### Table of density of states near the Fermi level and net spin moment per atom for films with (111) faces

I ran PBE calculations in FLEUR for 6 films with (111) faces, and the table collects the resulting density of states near the Fermi level and net spin moment per atom. All structures used here come from an earlier relaxation with PBEsol.

| crystal | crystal structure | film | DOS within 0.2 eV of the Fermi level (states/eV per atom) | net moment per atom (μB) |
|---|---|---|---|---|
| Ni(111) | – | 10 Å, Ni at the surface | 1.688 | 0.65 |
| Fe3Os3Ge2(111) | – | 8 Å, Os at the surface | 1.142 | 0.85 |
| Fe3Ni(111) | – | 8 Å, Fe at the surface | 1.233 | 2.01 |
| Co(111) | fcc | 8.0 Å | 0.748 | 1.67 |
| Fe(111) | bcc | 10.5 Å | 1.150 | 2.22 |
| Fe3Ge(111) | Cu3Au type | 4.2 Å | 1.065 | 1.70 |

The net spin moment per atom does not say much about the density of states near the Fermi level here. The two do not follow any clear pattern. At the top end of the density of states near the Fermi level column sits Ni(111) with 1.688 states/eV per atom. At the bottom end sits Co(111) with 0.748 states/eV per atom.